**Crystals of two elements, calculated density of states at the Fermi level and maximum zone-centre phonon frequency without LO shift**

The density of states at the Fermi level and maximum zone-centre phonon frequency without LO shift of 12 crystals of two elements were calculated with PBEsol in GPAW and are listed below.

| crystal | DOS at the Fermi level (states/eV per atom) | max. phonon at Γ, no LO shift (cm⁻¹) |
|---|---|---|
| GeSn (wurtzite) | 0.0 | 235 |
| HfC (rock salt) | 0.1 | 455 |
| NiSi (Pmmn) | 0.3 | 417 |
| AlAs (rock salt) | 0.4 | 195 |
| LaGa2 (P6/mmm) | 0.5 | 249 |
| MoN (WC type) | 0.5 | 513 |
| WC (rock salt) | 0.6 | 422 |
| MnAu (CsCl type) | 0.6 | 180 |
| FeNi3 (Cu3Au type) | 0.8 | 290 |
| TaGe (zinc blende) | 0.8 | 243 |
| HfCo2 (cubic Laves) | 1.5 | 331 |
| FeNi (CsCl type) | 1.6 | 220 |

Sorting by maximum zone-centre phonon frequency without LO shift gives no clear order in the density of states at the Fermi level. Range of the density of states at the Fermi level: from 0.0 states/eV per atom for GeSn to 1.6 states/eV per atom for FeNi.